# Maximum atomic spin moment and density of states near the Fermi level across point defects in crystals that contain vanadium, calculated values

The maximum atomic spin moment and density of states near the Fermi level of 11 point defects in crystals that contain vanadium are tabulated below. I obtained them from calculations with LDA, carried out in CP2K. The geometries come from an earlier relaxation with PBE+D3(BJ).

```
crystal    crystal structure                                                                defect  max. spin moment of an atom (μB)  DOS within 0.4 eV of the Fermi level (states/eV per atom)
Ti2VSe2S4               P3m1                                            Sb-doped, cell of 36 atoms                               1.2                                                      0.477
VSeS                  P6_3mc                                            As-doped, cell of 24 atoms                               0.0                                                      0.656
VBiS4                  P-6m2                                            Cd-doped, cell of 24 atoms                               0.0                                                      0.761
V2Te3Se                 P3m1                            Te vacancy (site 3 of 3), cell of 23 atoms                               1.0                                                      0.681
VBiSe4                 P-6m2                                            Pb-doped, cell of 24 atoms                               1.1                                                      0.643
VBiC2                   P3m1                                                                25% Zr                               0.0                                                      0.395
TiVS4                  P-3m1  Al-doped, −2.4% biaxial strain in the (0001) plane, cell of 24 atoms                               0.0                                                      0.411
VMoTe2S2                P3m1                                           V vacancy, cell of 23 atoms                               0.0                                                      0.345
ScVTe2Se2              P-6m2                                            Sb-doped, cell of 24 atoms                               0.0                                                      0.742
VMoS4                  P-6m2                                             I-doped, cell of 24 atoms                               0.0                                                      0.372
VMoSeS3                 P3m1                                           V vacancy, cell of 23 atoms                               0.0                                                      0.352
```

Of all entries, Cd-doped VBiS4 shows the highest density of states near the Fermi level (0.761 states/eV per atom), while the V vacancy in VMoTe2S2 shows the lowest density of states near the Fermi level (0.345 states/eV per atom). Comparing maximum atomic spin moment with density of states near the Fermi level across these crystals gives no recognisable trend. I split the table into the 3 crystals that contain molybdenum and the remainder. The mean density of states near the Fermi level is 0.356 states/eV per atom in the first group and 0.596 states/eV per atom in the second.